Crystals that contain oxygen: band gaps

None of the numbers in this table were measured. They are the band gaps of 11 crystals that contain oxygen, computed with LDA in Elk. The atomic positions and cell shapes come from an earlier relaxation with r2SCAN, a different method from the one used for the values themselves. Unlike the other columns, the mean atomic mass requires no calculation of the crystal. The formula alone fixes it.

```
crystal    structure  band gap (eV)  mean atomic mass (u)
Sc3InO         Pm-3m           0.00                  53.1
HfO            P-62m           0.00                  97.2
Ba2CuO3         Immm           0.00                  64.4
TaPbNO2       P4/mmm           0.36                  86.8
ScNbPb2O6     P4/mmm           1.42                  64.8
ScNbO4         P-4m2           1.82                  33.6
NbAlO4         P-4m2           2.19                  30.6
BaTiO3          Amm2           2.20                  46.6
LaScO3          P3m1           3.43                  46.4
Sc3GaO6           R3           4.17                  30.1
MgO        rock salt           4.71                  20.2
```

NbAlO4 and Sc3GaO6 are a near match in mean atomic mass (30.6 u and 30.1 u) but not in band gap, which is 2.19 eV for NbAlO4 and 4.17 eV for Sc3GaO6. There is a general tendency in the table for a higher mean atomic mass to go along with a smaller band gap. The tendency does not hold everywhere. Compared with Sc3InO, TaPbNO2 has a higher mean atomic mass (86.8 u against 53.1 u) but a larger band gap (0.36 eV against 0.00 eV).